Calculated maximum zone-centre phonon frequency without LO shift and lattice parameter a of crystals of space group Fm-3m that contain oxygen

The values in the table are the maximum zone-centre phonon frequency without LO shift and lattice parameter a of 15 crystals of space group Fm-3m that contain oxygen, each calculated with MACE-MPA-0 in MACE 0.3.16.

| crystal | max. phonon at Γ, no LO shift (cm⁻¹) | a (Å) |
|---|---|---|
| RuPb2BiO6 | 636 | 8.48 |
| SrCaNb2O6 | 728 | 8.12 |
| LaYAl2O6 | 793 | 7.54 |
| Ba2TiNbO6 | 608 | 8.20 |
| Ba2TaBiO6 | 759 | 8.70 |
| KBa2BrO6 | 630 | 8.52 |
| Lu2ZrCoO6 | 847 | 7.83 |
| Ba2SnPbO6 | 671 | 8.53 |
| NaZr2BiO6 | 834 | 8.32 |
| SrHf2PbO6 | 808 | 8.30 |
| Ca2TaBiO6 | 820 | 8.56 |
| Sr2MgOsO6 | 774 | 7.98 |
| K2ZrRuO6 | 775 | 8.13 |
| Sr2HfSnO6 | 789 | 8.23 |
| Ca2ZrHfO6 | 863 | 8.26 |

In this table, the maximum zone-centre phonon frequency without LO shift and the lattice parameter a showed no clear relation to each other. No crystal in the table exceeded the lattice parameter a of Ba2TaBiO6, which came to 8.70 Å, and none fell below the 7.54 Å of LaYAl2O6. For the 4 crystals that contain bismuth, the average lattice parameter a was 8.52 Å. The remaining crystals averaged 8.15 Å.